### Crystals of space group Pm-3n, calculated minimum optical phonon frequency, lattice parameter a, maximum zone-centre phonon frequency without LO shift and formation energy

The 8 crystals of space group Pm-3n in the table come with their minimum optical phonon frequency, lattice parameter a, maximum zone-centre phonon frequency without LO shift and formation energy. These are PET-MAD-S 1.6 results from UPET 0.3.1.

| crystal | min. optical phonon at Γ (cm⁻¹) | a (Å) | max. phonon at Γ, no LO shift (cm⁻¹) | formation energy (eV/atom) |
|---|---|---|---|---|
| LaPd3Se4 | 12 | 7.0609 | 242 | −0.99 |
| Ta3Sn | 60 | 5.2826 | 179 | −0.08 |
| Ta3Sb | 75 | 5.2676 | 204 | −0.17 |
| Ta3Au | 56 | 5.2112 | 236 | −0.04 |
| Nb3Ir | 89 | 5.1508 | 275 | −0.46 |
| Ti3Ir | 121 | 5.0030 | 314 | −0.64 |
| Ti3Cu | 142 | 4.9718 | 278 | −0.02 |
| V3Ir | 138 | 4.7528 | 337 | −0.55 |

The largest lattice parameter a in the table belongs to LaPd3Se4, at 7.0609 Å. The smallest belongs to V3Ir, at 4.7528 Å. In this table, the minimum optical phonon frequency tends to drop as the lattice parameter a rises. Ta3Sn breaks the pattern when set beside Ta3Au. Its lattice parameter a is larger (5.2826 Å against 5.2112 Å). Its minimum optical phonon frequency, however, is higher (60 cm⁻¹ against 56 cm⁻¹).